Calculated formation energy, elastic constant C33 and elastic constant C11 for crystals of space group R3m

The table lists 9 crystals of space group R3m with their formation energy, elastic constant C33 and elastic constant C11. All values were calculated with SevenNet-l3i5 in SevenNet.

```
crystal    formation energy (eV/atom)  C33 (GPa)  C11 (GPa)
Ge2SnPb                         0.110       68.1         64
TaNb3Co8                       -0.199      326.8        335
Al2GaB2N5                      -0.814      566.5        180
Bi3Sb5                         -0.008       43.5         63
Hf4CrCN4                       -1.324      283.4        369
Co2Ni2Pt                        0.040      233.3        321
ZrHf4CN4                       -1.651      393.8        430
InAg3Au                         0.019      106.6         86
Al5Sb4As                       -0.222       86.4         74
```

Of all entries, Ge2SnPb has the highest formation energy (0.110 eV/atom). At the other end stands ZrHf4CN4, with -1.651 eV/atom. An inverse trend is visible. Crystals with a higher elastic constant C33 mostly show a lower formation energy. Co2Ni2Pt is an exception. Its elastic constant C33 is higher than that of Bi3Sb5 (233.3 GPa against 43.5 GPa). Yet its formation energy, 0.040 eV/atom, is higher than that of Bi3Sb5, -0.008 eV/atom. Of the crystals listed, 3 contain nitrogen. Their mean formation energy is -1.263 eV/atom. The mean for the remainder is -0.043 eV/atom.